**Calculated Drude plasma energy and basal-plane product of resistivity and mean free path of crystals of space group P6/mmm**

For 9 crystals of space group P6/mmm, the table gives the Drude plasma energy and basal-plane product of resistivity and mean free path. These are calculated values, obtained with PBEsol in the unnamed code. The mean atomic mass in the table is taken from the formula, not from the calculations.

| crystal | Drude plasma energy (eV) | mean atomic mass (u) | basal-plane product of resistivity and mean free path (×10⁻¹⁶ Ω m²) |
|---|---|---|---|
| AlP2 | 11.4 | 29.6 | 4.697 |
| ZrB2 | 4.5 | 37.6 | 22.041 |
| NbAl2 | 4.8 | 49.0 | 12.152 |
| ZrP2 | 8.1 | 51.1 | 5.873 |
| VGa2 | 3.8 | 63.5 | 16.448 |
| SrGe2 | 5.2 | 77.6 | 12.388 |
| TaP2 | 9.4 | 81.0 | 6.045 |
| LaGa2 | 3.9 | 92.8 | 15.494 |
| PdSn | 5.0 | 112.6 | 16.214 |

By and large, the Drude plasma energy and the basal-plane product of resistivity and mean free path move in opposite directions here: where the Drude plasma energy is higher, the basal-plane product of resistivity and mean free path is usually smaller. Compare ZrB2 with VGa2. The Drude plasma energy is 4.5 eV for ZrB2 and 3.8 eV for VGa2, so ZrB2 has the higher Drude plasma energy. Even so, its basal-plane product of resistivity and mean free path is larger: 22.041 ×10⁻¹⁶ Ω m² against 16.448 ×10⁻¹⁶ Ω m². A mean basal-plane product of resistivity and mean free path of 5.538 ×10⁻¹⁶ Ω m² is found for the 3 crystals that contain phosphorus, against 15.790 ×10⁻¹⁶ Ω m² for the remaining ones.